For 13 crystals of space group C2/m that contain oxygen, band gap and net spin moment per atom were computed using r2SCAN in VASP, and the results are collected below.

```
crystal     band gap (eV)  net moment per atom (μB)
NaMnO2               1.26                       1.0
TaFeO4               1.24                       0.8
Mg2Mn3O8             1.80                       0.7
TaFePb2O6            1.25                       0.5
V3WO8                0.00                       0.4
Na2CoSnO4            1.34                       0.4
Cu2As2O7             0.71                       0.2
V3IrO8               0.00                       0.2
Na3Ti2CoO6           0.75                       0.2
In3WMo2O12           0.36                       0.1
LiCrO2               2.64                       0.0
MgFeO2               0.00                       0.0
CuCrO2               1.88                       0.0
```

For NaMnO2 the band gap is 1.26 eV and for TaFePb2O6 it is 1.25 eV, nearly equal. The net spin moment per atom, however, is 1.0 μB for NaMnO2 and 0.5 μB for TaFePb2O6. Within this set, the net spin moment per atom cannot be read off from the band gap.